We use FLEUR to calculate, with PBEsol, the maximum atomic spin moment, density of states near the Fermi level and degree of spin polarisation near the Fermi level of 8 crystals of space group R-3m. The table collects the results. The calculations start from crystal structures that PBE has already relaxed. We obtain the mean atomic mass from the formula alone, not from the calculations.

```
crystal     max. spin moment of an atom (μB)  DOS within 0.2 eV of the Fermi level (states/eV per atom)  mean atomic mass (u)  degree of spin polarisation (%)
Li2FeIrO4                               3.88                                                        0.6                    41                            22.32
MnPd                                    3.82                                                        0.7                    81                            53.81
Fe4Pd                                   2.74                                                        0.9                    66                            64.01
Fe4Pt                                   2.74                                                        0.8                    84                            52.89
Fe2Co4SiPb                              2.73                                                        0.6                    73                            26.16
Fe4Ni                                   2.64                                                        1.0                    56                            61.80
CoPd                                    1.96                                                        1.2                    83                            74.72
TaVGe2                                  0.85                                                        1.0                    94                            32.90
```

The maximum atomic spin moment is largest for Li2FeIrO4 and smallest for TaVGe2: 3.88 μB against 0.85 μB. The maximum atomic spin moment and the density of states near the Fermi level mostly move in opposite directions in this table. The tendency fails for MnPd against Fe2Co4SiPb: the maximum atomic spin moment of MnPd is larger (3.82 μB versus 2.73 μB), and still its density of states near the Fermi level is higher (0.7 states/eV per atom versus 0.6 states/eV per atom). For Fe4Pd and Fe2Co4SiPb, the maximum atomic spin moment is almost equal at 2.74 μB and 2.73 μB, whereas the density of states near the Fermi level comes to 0.9 states/eV per atom and 0.6 states/eV per atom.